The table lists ionisation energy, electron affinity and band gap for 9 films with (010) faces. I calculated all values with PBEsol+D3 in SIESTA. All structures had been relaxed with PBEsol first.

| crystal | crystal structure | film | ionisation energy (eV) | electron affinity (eV) | band gap (eV) |
|---|---|---|---|---|---|
| Na2ZnSnO4(010) | C2/m | 7.9 Å | 4.216 | 3.6 | 0.625 |
| Al5As4P(010) | Cm | 8.0 Å | 5.341 | 4.2 | 1.105 |
| NaLiAl2Se4(010) | C222_1 | 9.6 Å | 4.415 | 3.3 | 1.141 |
| MgCd3S4(010) | P2_1/m | 3.8 Å | 5.454 | 4.1 | 1.363 |
| Si2GeN4(010) | P2_1/m | 5.9 Å | 6.110 | 4.5 | 1.628 |
| LiC(010) | Immm | 7.2 Å | 6.072 | 3.5 | 2.567 |
| MgZnCd2S4(010) | Cm | 6.0 Å | 6.203 | 3.5 | 2.664 |
| LiInF4(010) | Pbcn | 11.7 Å | 9.249 | 6.2 | 3.072 |
| CaPbF4(010) | P2_1/m | 5.6 Å | 6.181 | 1.5 | 4.639 |

There is no obvious link between the electron affinity and the ionisation energy in these data. Of all entries, LiInF4(010) has the largest electron affinity (6.2 eV) and CaPbF4(010) the smallest (1.5 eV).